Below are 10 crystals of three elements with their density, volume per atom and formation energy. We computed them with WC, using Quantum ESPRESSO. Mean atomic masses come from the formulas, not from the calculations.

| crystal | density (g/cm³) | volume per atom (Å³) | formation energy (eV/atom) | mean atomic mass (u) |
|---|---|---|---|---|
| ZnHg3Te4 (P-43m) | 7.396 | 33.05 | -0.17 | 147 |
| HgCdSe2 (P3m1) | 6.813 | 28.70 | -0.36 | 118 |
| Ti2TaSi6 (C222) | 5.837 | 14.07 | -0.62 | 49 |
| Al2CuRh (Heusler) | 6.974 | 13.12 | -0.63 | 55 |
| TaNbN (P4/nmm) | 12.328 | 12.92 | -0.83 | 96 |
| BaTiO3 (cubic perovskite) | 6.130 | 12.63 | -3.21 | 47 |
| LiBiO3 (R-3c) | 7.251 | 12.09 | -1.19 | 53 |
| TiSnO3 (cubic perovskite) | 5.989 | 11.90 | -2.29 | 43 |
| LaCuO3 (cubic perovskite) | 7.416 | 11.22 | -2.07 | 50 |
| ZrNbN2 (I4_1/amd) | 7.870 | 11.19 | -1.56 | 53 |

Of all crystals here, ZnHg3Te4 has the highest formation energy (-0.17 eV/atom) and BaTiO3 the lowest formation energy (-3.21 eV/atom). A larger volume per atom tends to go with a higher formation energy. BaTiO3 is an exception. Its volume per atom is larger than that of ZrNbN2 (12.63 Å³ against 11.19 Å³), but its formation energy is lower (-3.21 eV/atom against -1.56 eV/atom). Crystals that contain oxygen (4 of them) average -2.19 eV/atom in formation energy, the rest -0.69 eV/atom.